## Values of refractive index and Poisson's ratio for a set of crystals of four elements

Here we have 10 crystals of four elements. For each one the table gives the refractive index and Poisson's ratio. These are calculated values, from PBEsol runs in VASP.

```
crystal     structure  long-wavelength refractive index  Poisson's ratio
K2TaNbO6        Fm-3m                              2.45           0.2401
Li2NbBiO6         R-3                              2.56           0.2482
ZrTiCo2P2       P-4m2                              4.25           0.2786
MgZnAl4O8       F-43m                              1.81           0.2803
Sr2CdSe2F2      P-4m2                              2.25           0.2831
ScAlGa2N4          Pm                              2.42           0.3071
ScAl2InN4        P3m1                              2.44           0.3136
ZrHf2SnO8          P1                              2.22           0.3186
MgIn4CdO8       F-43m                              2.11           0.3383
Mg4ZrGeO8         I-4                              1.78           0.3674
```

- Now compare refractive index and Poisson's ratio. Crystals with a higher refractive index mostly have a lower Poisson's ratio. This is a tendency, not a strict rule.
- The trend does not hold for every pair. Compare ScAl2InN4 with MgZnAl4O8. The refractive index of ScAl2InN4 is 2.44, that of MgZnAl4O8 is 1.81. But the Poisson's ratio of ScAl2InN4 is higher, at 0.3136 against 0.2803.
- Take K2TaNbO6 and ScAl2InN4. By refractive index they are almost twins, at 2.45 and 2.44. By Poisson's ratio they differ clearly, at 0.2401 and 0.3136.